What you see in the table are the birefringence, minimum optical phonon frequency and density of 13 crystals that contain oxygen, calculated with PBEsol using VASP.

```
crystal,structure,"birefringence, extraordinary less ordinary index",min. optical phonon at Γ (cm⁻¹),density (g/cm³)
KLi2AsO4,I-42m,0.0209,155.52,3.21
Ga2O3,R-3c,-0.0288,150.88,6.39
SiPbO3,cubic perovskite,0.0000,137.96,9.24
Ca6GeO8,Fm-3m,0.0000,131.35,3.55
Ba3ZrSn2O9,P-3m1,-0.0028,93.39,6.84
AlNO4,P3_121,0.0293,87.66,2.96
In2CdO4,spinel,0.0000,81.41,6.91
BiVO4,I4_1/amd,0.3672,71.05,6.29
HfTiPb2O6,R3m,-0.0717,-67.49,9.34
SrLaScO4,I4mm,0.0359,-70.74,5.54
Li7AgO4,R-3m,0.0488,-108.36,2.44
Ca2MgSO6,Fm-3m,0.0000,-153.83,3.93
CaHfO3,cubic perovskite,0.0000,-160.34,6.60
```

The birefringence is highest for BiVO4 (0.3672) and lowest for HfTiPb2O6 (-0.0717). As a rough pattern, crystals with a higher birefringence tend to have a lower density, though not every pair follows it. SiPbO3 and Ga2O3 go against the trend. SiPbO3 has the higher birefringence of the two (0.0000 versus -0.0288), but its density of 9.24 g/cm³ is higher than the 6.39 g/cm³ we get for Ga2O3.

A quick reading rule for phonon tables like this one is that negative means imaginary. An imaginary frequency, in turn, means the structure is not stable in the form we gave it.